**Calculated effective electron mass and minimum direct gap across crystals that contain barium**

For 14 crystals that contain barium, we calculate the effective electron mass and minimum direct gap with PBE, running the calculations in SIESTA, and collect the results in the table below. We take the structures as relaxed with r2SCAN and do not relax them again. The mean atomic mass does not come from the calculations. It follows directly from the chemical formula. Such calculations cannot tell whether all of these crystals can be made. A few of them exist only on paper.

| crystal | structure | mean atomic mass (u) | electron mass (mₑ) | minimum direct gap (eV) |
|---|---|---|---|---|
| BaSc2TiO6 | R32 | 37.1 | 1.1 | 2.3 |
| Ba2SrTi3O9 | P4/mmm | 43.3 | 0.6 | 2.0 |
| BaCaZr2O6 | P4/mmm | 45.6 | 0.5 | 3.5 |
| BaSrZr2O6 | Pmm2 | 50.3 | 0.5 | 3.5 |
| Ba2ZrTiO6 | P4/mmm | 51.0 | 0.6 | 2.3 |
| BaSrHfTiO6 | Cm | 54.7 | 0.6 | 2.5 |
| Ba2HfTiO6 | P4/mmm | 59.7 | 0.6 | 2.4 |
| Ba2TiPbO6 | P4/mmm | 62.6 | 0.3 | 1.1 |
| BaCaHf2O6 | I-42m | 63.0 | 0.8 | 4.1 |
| Ba4Sn5PbO15 | P4/mmm | 63.6 | 0.2 | 1.2 |
| Ba2TaInO6 | P4/mmm | 66.6 | 0.4 | 2.0 |
| Ba2ZrPbO6 | P4/mmm | 66.9 | 0.2 | 0.7 |
| Ba2HfPbO6 | P4/mmm | 75.6 | 0.2 | 0.7 |
| BaHfSO2 | P4/mmm | 76.0 | 0.4 | 2.4 |

The 4 crystals that contain lead have a mean minimum direct gap of 0.9 eV, while the others average 2.7 eV. Crystals with a larger effective electron mass mostly have a larger minimum direct gap as well.

The trend does not hold for BaSc2TiO6 and BaCaZr2O6. The effective electron mass of BaSc2TiO6 (1.1 mₑ) exceeds that of BaCaZr2O6 (0.5 mₑ), while the minimum direct gap of BaSc2TiO6 (2.3 eV) is smaller than the 3.5 eV of BaCaZr2O6. A further counterexample comes from Ba2SrTi3O9 and BaHfSO2. Ba2SrTi3O9 carries the larger effective electron mass (0.6 mₑ against 0.4 mₑ), and still its minimum direct gap comes out smaller, at 2.0 eV compared with 2.4 eV for BaHfSO2.